The table lists the band gap and mean nearest-neighbour distance of 16 crystals of space group P-4m2, calculated with rev-vdW-DF2 in CP2K 2026.2. The calculations do not produce the mean atomic mass. The formula determines it.

```
crystal      band gap (eV)  mean nearest-neighbour distance (Å)  mean atomic mass (u)
AlInBi2              0.000                               2.8470                   140
Hg2TeSe              0.000                               2.7705                   152
GaInSb2              0.000                               2.7567                   107
ZnCdTe2              0.579                               2.7352                   108
Ba3Zr3In2C2          0.000                               2.6647                    94
CdSnS2               0.653                               2.6458                    74
Li2NbSe2             0.000                               2.5807                    53
Ga2SbAs              0.000                               2.5696                    84
SiGe7                0.000                               2.4782                    67
GaInP2               0.611                               2.4475                    62
CdZnS2               1.210                               2.4173                    60
Ga2AsP               0.660                               2.4163                    61
PbC3                 0.000                               1.8608                    61
SnC3                 0.422                               1.8181                    39
GeC3                 1.485                               1.7322                    27
SiC3                 1.521                               1.6969                    16
```

A higher mean atomic mass usually goes with a larger mean nearest-neighbour distance in this set. GaInP2 and Li2NbSe2 go the other way. GaInP2 has the higher mean atomic mass, 62 u against 53 u, and still its mean nearest-neighbour distance is smaller, 2.4475 Å against 2.5807 Å. Replacing one element by the next in its group raises the mean nearest-neighbour distance each time: SiC3 1.6969 Å, GeC3 1.7322 Å, SnC3 1.8181 Å, PbC3 1.8608 Å.